Summary of computed minimum direct gap and maximum zone-centre phonon frequency without LO shift for crystals that contain hafnium

We calculated the minimum direct gap and maximum zone-centre phonon frequency without LO shift of 13 crystals that contain hafnium with PBEsol as implemented in VASP 6.6.1, and the values are collected in the table.

| crystal | structure | minimum direct gap (eV) | max. phonon at Γ, no LO shift (cm⁻¹) |
|---|---|---|---|
| Hf4CoIr3Sb4 | P-43m | 1.207 | 224.9 |
| Hf2NiPtSn2 | R3m | 1.114 | 233.5 |
| HfZnCu2S4 | I-42m | 1.240 | 369.9 |
| ZrHf3S8 | P-42m | 0.781 | 386.1 |
| SrHfCO | P3m1 | 1.602 | 592.2 |
| ZrHf3O8 | P-4m2 | 4.340 | 668.6 |
| MgSc2HfO6 | R3 | 4.611 | 669.2 |
| HfTiGe2O6 | Amm2 | 2.423 | 757.5 |
| HfSiO4 | P-4m2 | 2.325 | 778.6 |
| SrHfTiSnO6 | Pmm2 | 2.574 | 793.5 |
| HfTi3O8 | C222 | 2.265 | 833.1 |
| HfSi3O8 | C222 | 4.799 | 932.3 |
| Hf2GeO6 | C222 | 4.568 | 978.2 |

Crystals with a larger minimum direct gap generally had a higher maximum zone-centre phonon frequency without LO shift, although the trend was not strict. Compared with HfTi3O8, ZrHf3O8 had a larger minimum direct gap (4.340 eV against 2.265 eV) but a lower maximum zone-centre phonon frequency without LO shift (668.6 cm⁻¹ against 833.1 cm⁻¹), contrary to the trend. The maximum zone-centre phonon frequency without LO shift was highest for Hf2GeO6 (978.2 cm⁻¹) and lowest for Hf4CoIr3Sb4 (224.9 cm⁻¹). The crystals MgSc2HfO6 and Hf2GeO6 had nearly the same minimum direct gap (4.611 eV and 4.568 eV) but clearly different values of maximum zone-centre phonon frequency without LO shift (669.2 cm⁻¹ and 978.2 cm⁻¹).